Calculated surface energy and electron affinity of films that contain oxygen

The following table gives the surface energy and electron affinity for 11 films that contain oxygen. Every entry is the result of a vdW-DF-cx calculation performed with SIESTA.

```json
[
  {"crystal": "Ta2O5(010)", "crystal structure": "Cmmm", "film": "13.0 Å", "surface energy (J/m²)": 0.9, "electron affinity (eV)": 4.65},
  {"crystal": "TiO2(100)", "crystal structure": "C2/m", "film": "17.6 Å", "surface energy (J/m²)": 1.0, "electron affinity (eV)": 4.71},
  {"crystal": "KCaCO3F(11-20)", "crystal structure": "P-6m2", "film": "10.3 Å", "surface energy (J/m²)": 0.6, "electron affinity (eV)": 1.31},
  {"crystal": "TiSiO4(010)", "crystal structure": "Cmmm", "film": "15.7 Å", "surface energy (J/m²)": 1.5, "electron affinity (eV)": 6.65},
  {"crystal": "ZnO(001)", "crystal structure": "rock salt", "film": "6.4 Å", "surface energy (J/m²)": 1.2, "electron affinity (eV)": 3.88},
  {"crystal": "SiGeO4(010)", "crystal structure": "Cmmm", "film": "6.2 Å", "surface energy (J/m²)": 1.2, "electron affinity (eV)": 5.94},
  {"crystal": "InCuO2(11-20)", "crystal structure": "R3m", "film": "7.0 Å", "surface energy (J/m²)": 1.0, "electron affinity (eV)": 4.55},
  {"crystal": "HfO2(100)", "crystal structure": "P4_2/nmc", "film": "5.3 Å", "surface energy (J/m²)": 2.2, "electron affinity (eV)": 1.95},
  {"crystal": "GeO2(100)", "crystal structure": "P4_32_12", "film": "10.0 Å", "surface energy (J/m²)": 0.6, "electron affinity (eV)": 5.52},
  {"crystal": "Li2O(311)", "crystal structure": "antifluorite", "film": "12.6 Å", "surface energy (J/m²)": 1.7, "electron affinity (eV)": 1.37},
  {"crystal": "SnO2(001)", "crystal structure": "rutile", "film": "4.8 Å", "surface energy (J/m²)": 2.2, "electron affinity (eV)": 5.96}
]
```

Between surface energy and electron affinity the table shows no evident connection.